Calculated Fermi velocity and density of states near the Fermi level of crystals that contain platinum

For 7 crystals that contain platinum, the Fermi velocity and density of states near the Fermi level were calculated in CP2K 2026.2 at the optB88-vdW level and are listed in the table. The geometries used here were relaxed with PBEsol in a separate step. Mean atomic masses come directly from the formulas, not from the calculations.

| crystal | structure | mean Fermi velocity (×10⁵ m/s) | mean atomic mass (u) | DOS within 0.2 eV of the Fermi level (states/eV per atom) |
|---|---|---|---|---|
| Pd2Pt | P-3m1 | 3.102 | 135.97 | 1.840 |
| Pt2W | Immm | 5.717 | 191.33 | 0.550 |
| AuPt | R-3m | 6.382 | 196.03 | 0.581 |
| Pt2Mo | Immm | 5.495 | 162.04 | 0.597 |
| NbPt2 | Immm | 6.339 | 161.02 | 0.538 |
| Li2GaPt | F-43m | 8.585 | 69.67 | 0.339 |
| VPt2 | Immm | 4.721 | 147.03 | 0.680 |

- The density of states near the Fermi level mostly runs against the Fermi velocity. A crystal whose Fermi velocity is higher usually has a lower density of states near the Fermi level.
- The tendency does not hold for AuPt and Pt2W. With a Fermi velocity of 6.382 ×10⁵ m/s against 5.717 ×10⁵ m/s, AuPt still has a density of states near the Fermi level of 0.581 states/eV per atom, which is higher than the 0.550 states/eV per atom of Pt2W.
- The Fermi velocity is highest for Li2GaPt and lowest for Pd2Pt, with values of 8.585 ×10⁵ m/s and 3.102 ×10⁵ m/s.